# Densities of selected crystals that contain molybdenum

Using SevenNet at the SevenNet-l3i5 level, the densities were obtained for 12 crystals that contain molybdenum. They are listed below. The mean atomic mass needs no calculation beyond the formula itself. Calculations of this sort leave open whether all these crystals can be made. Some have so far existed only on paper.

```
crystal,structure,mean atomic mass (u),density (g/cm³)
TaNbVMoS8,Pmmm,56.4,4.831
NbV2MoO8,Pmmm,34.9,5.039
Ti3Al2Mo3C4,P-3m1,44.5,5.779
ZrTiMo2N4,P4mm,48.4,7.557
Co2MoSi,Heusler,60.5,8.183
RuMo3CN3,P3m1,55.4,8.777
W3MoSi6Ge2,C2/m,80.1,9.408
TaNbMo,I4mm,123.3,11.715
TaMo3,Immm,117.2,11.889
W2Mo5,C2/m,121.1,12.555
WMoC,I-4m2,97.3,12.769
ReMo,R-3m,141.1,15.040
```

Of all the entries, ReMo has the highest density, at 15.040 g/cm³. The lowest is that of TaNbVMoS8, at 4.831 g/cm³. On the whole, the density is higher where the mean atomic mass is higher. The tendency does not hold for TaNbMo and WMoC. Although TaNbMo has the higher mean atomic mass of the two (123.3 u, 97.3 u), its density of 11.715 g/cm³ is lower than the 12.769 g/cm³ of WMoC. The volume per atom of TaNbMo is 17.47 Å³, compared with 12.65 Å³ for WMoC. This larger volume outweighs its heavier atoms, so TaNbMo is the less dense. TaNbVMoS8 and Ti3Al2Mo3C4 are a further exception. TaNbVMoS8 has the higher mean atomic mass (56.4 u against 44.5 u), yet its density of 4.831 g/cm³ is lower than that of Ti3Al2Mo3C4, which is 5.779 g/cm³. Although the atoms of TaNbVMoS8 are heavier, it is the less dense of the two because they take up more room: 19.40 Å³ per atom against 12.77 Å³ for Ti3Al2Mo3C4.